The table lists the mean nearest-neighbour distance, maximum atomic spin moment and density of states near the Fermi level of 9 films with (110) faces that contain oxygen, which I calculated with PBE in VASP.

| crystal | crystal structure | film | mean nearest-neighbour distance (Å) | max. spin moment of an atom (μB) | DOS within 0.2 eV of the Fermi level (states/eV per atom) |
|---|---|---|---|---|---|
| LiCoO2(110) | P4/mmm | 8.3 Å | 1.891 | 2.29 | 0.5 |
| FeSbO4(110) | I4_1md | 4.7 Å | 1.919 | 3.86 | 0.2 |
| Zn2CuO3(110) | – | 10 Å, Cu at the surface | 1.934 | 0.42 | 0.3 |
| Mg5Ni2O7(110) | – | 10 Å, Ni at the surface | 2.057 | 1.50 | 0.3 |
| Mn2CoO3(110) | – | 9 Å, Co at the surface | 2.060 | 4.22 | 0.6 |
| Mg7Ni2O9(110) | – | 14 Å, Ni at the surface | 2.067 | 1.50 | 0.2 |
| Mn2FeO3(110) | – | 9 Å, Fe at the surface | 2.088 | 4.22 | 0.8 |
| Mn2CdO3(110) | – | 9 Å, Cd at the surface | 2.096 | 4.05 | 0.5 |
| MnO(110) | – | 9 Å, Mn at the surface | 2.131 | 4.36 | 0.6 |

As a tendency, I see a higher density of states near the Fermi level in the crystals whose maximum atomic spin moment is larger. Compared with Zn2CuO3(110), FeSbO4(110) has a larger maximum atomic spin moment (3.86 μB against 0.42 μB) and still a density of states near the Fermi level that is lower (0.2 states/eV per atom against 0.3 states/eV per atom). The 4 crystals that contain manganese have a mean maximum atomic spin moment of 4.21 μB, the others one of 1.91 μB.